Calculated with PET-MAD-S 1.6+D3(BJ) in UPET 0.3.1, the lattice parameters a of 15 crystals of space group Imm2 that contain nitrogen are set out below. The mean atomic mass requires no calculation, being determined by the formula.

```json
[
  {"crystal": "Y2Sc3In2N7", "a (Å)": 3.286, "mean atomic mass (u)": 45.74},
  {"crystal": "In7P6N", "a (Å)": 4.055, "mean atomic mass (u)": 71.69},
  {"crystal": "In3AsPN", "a (Å)": 3.984, "mean atomic mass (u)": 77.39},
  {"crystal": "AlGa2N3", "a (Å)": 3.140, "mean atomic mass (u)": 34.74},
  {"crystal": "AlB7N8", "a (Å)": 2.570, "mean atomic mass (u)": 13.42},
  {"crystal": "InB3N4", "a (Å)": 2.673, "mean atomic mass (u)": 25.41},
  {"crystal": "InB7N8", "a (Å)": 2.613, "mean atomic mass (u)": 18.91},
  {"crystal": "AgNO2", "a (Å)": 3.151, "mean atomic mass (u)": 38.47},
  {"crystal": "YSc2In2N5", "a (Å)": 3.269, "mean atomic mass (u)": 47.85},
  {"crystal": "YScGaN3", "a (Å)": 3.187, "mean atomic mass (u)": 40.93},
  {"crystal": "AlB2N3", "a (Å)": 2.714, "mean atomic mass (u)": 15.10},
  {"crystal": "AlIn2N3", "a (Å)": 3.341, "mean atomic mass (u)": 49.77},
  {"crystal": "ScAlGaN3", "a (Å)": 2.978, "mean atomic mass (u)": 30.61},
  {"crystal": "Y2Sc3Ga2N7", "a (Å)": 3.182, "mean atomic mass (u)": 39.30},
  {"crystal": "YScInN3", "a (Å)": 3.302, "mean atomic mass (u)": 48.45}
]
```

The largest lattice parameter a in the table belongs to In7P6N, at 4.055 Å, and the smallest to AlB7N8, at 2.570 Å. Where the mean atomic mass is higher, the lattice parameter a is generally larger too.

In3AsPN is an exception: its mean atomic mass is higher than that of In7P6N (77.39 u against 71.69 u), yet its lattice parameter a is smaller (3.984 Å against 4.055 Å). The 4 crystals that contain boron have a mean lattice parameter a of 2.643 Å, against 3.352 Å for the rest.

These results say nothing about whether each crystal can be synthesised, and some of the structures exist only in theory.